Crystals of space group Immm that contain indium: formation energy and lattice parameter b

Calculated formation energy and lattice parameter b of 8 crystals of space group Immm that contain indium. Method PBEsol, program Quantum ESPRESSO 7.5. Mean atomic mass comes from the formula alone.

| crystal | formation energy (eV/atom) | b (Å) | mean atomic mass (u) |
|---|---|---|---|
| InSb | -0.02 | 5.537 | 118.29 |
| Ba3Al2In2 | -0.29 | 5.127 | 99.37 |
| GaIn2N3 | 0.09 | 4.554 | 56.90 |
| ScIn2N3 | -0.57 | 4.632 | 52.77 |
| Y2Sc2InN5 | -1.51 | 4.671 | 45.26 |
| Sc3In2N5 | -1.18 | 4.549 | 43.45 |
| Sc2InN3 | -1.32 | 4.531 | 41.13 |
| Sc4InN5 | -1.64 | 4.504 | 36.47 |

Lattice parameter b is largest for InSb (5.537 Å) and smallest for Sc4InN5 (4.504 Å). Crystals with a higher mean atomic mass mostly have a larger lattice parameter b. An exception is GaIn2N3: its mean atomic mass is higher than that of Y2Sc2InN5 (56.90 u against 45.26 u), yet its lattice parameter b is smaller (4.554 Å against 4.671 Å). Mean lattice parameter b: 4.577 Å for the 5 crystals that contain scandium, 5.073 Å for the rest.